**Transverse speed of sound, heat capacity at 300 K and mean nearest-neighbour distance of crystals of space group P4/mmm**

Each row is one of 13 crystals of space group P4/mmm. The columns give transverse speed of sound, heat capacity at 300 K and mean nearest-neighbour distance. Every value was calculated with PET-OMAD-S, using UPET 0.3.1.

\begin{tabular}{lrrr}
\hline
crystal & transverse speed of sound (km/s) & isobaric heat capacity at 300 K (J/(K·mol of atoms)) & mean nearest-neighbour distance (Å) \\
\hline
CsRbF2 & 1.70 & 26.0 & 2.8940 \\
CaPbSe2 & 2.05 & 25.1 & 3.0019 \\
BaSrTe2 & 1.88 & 25.0 & 3.3971 \\
Y2BiAs & 2.35 & 24.8 & 3.0044 \\
Mg4GePb & 2.62 & 24.2 & 2.8229 \\
NbRhIr2 & 3.24 & 24.0 & 2.7372 \\
SrCaS2 & 3.32 & 23.9 & 2.9072 \\
Y2AsP & 3.11 & 23.6 & 2.8408 \\
SrCaF4 & 3.15 & 23.1 & 2.3960 \\
ScAlIr2 & 2.81 & 23.0 & 2.6736 \\
SrCuO2 & 3.34 & 22.1 & 2.1042 \\
Na2HF & 3.58 & 20.4 & 2.3452 \\
HfTaC2 & 3.48 & 18.7 & 2.2517 \\
\hline
\end{tabular}

The trend is negative. A higher heat capacity at 300 K usually comes with a lower transverse speed of sound. NbRhIr2 and ScAlIr2 form an exception. NbRhIr2 has a higher heat capacity at 300 K (24.0 J/(K·mol of atoms) against 23.0 J/(K·mol of atoms)). Its transverse speed of sound is higher all the same (3.24 km/s against 2.81 km/s). The highest transverse speed of sound belongs to Na2HF, at 3.58 km/s. The lowest belongs to CsRbF2, at 1.70 km/s.